This entry covers 13 crystals that contain oxygen. Their net spin moments per atom come from LDA calculations run in GPAW. The crystal structures were relaxed with r2SCAN before these calculations. Unlike the other columns, the mean atomic mass is not computed but simply read off from the formula.

| crystal | structure | mean atomic mass (u) | net moment per atom (μB) |
|---|---|---|---|
| Li7Mn4CoO12 | C2 | 21.64 | 0.55 |
| Ca2CoWO6 | Fm-3m | 41.89 | 0.30 |
| NaSc2FeO6 | R-3 | 26.47 | 0.30 |
| Li7Mn4RhO12 | C2 | 23.47 | 0.58 |
| MnSeO4 | Cmcm | 32.98 | 0.83 |
| NbVSn2O8 | Immm | 42.44 | 0.16 |
| Sr2ZrRuO6 | I4/m | 46.35 | 0.19 |
| LiVPO5 | Pnma | 21.11 | 0.12 |
| HfV3O8 | C2/m | 38.28 | 0.24 |
| ZrHf2MoO8 | P-42m | 56.01 | 0.16 |
| V2AlO4 | spinel | 27.55 | 0.00 |
| Ba2InOsO6 | Fm-3m | 67.57 | 0.26 |
| Mn3WO6 | R-3 | 44.46 | 1.50 |

The largest net spin moment per atom belongs to Mn3WO6, and the smallest to V2AlO4. The mean atomic mass and the net spin moment per atom vary largely independently of each other across the table.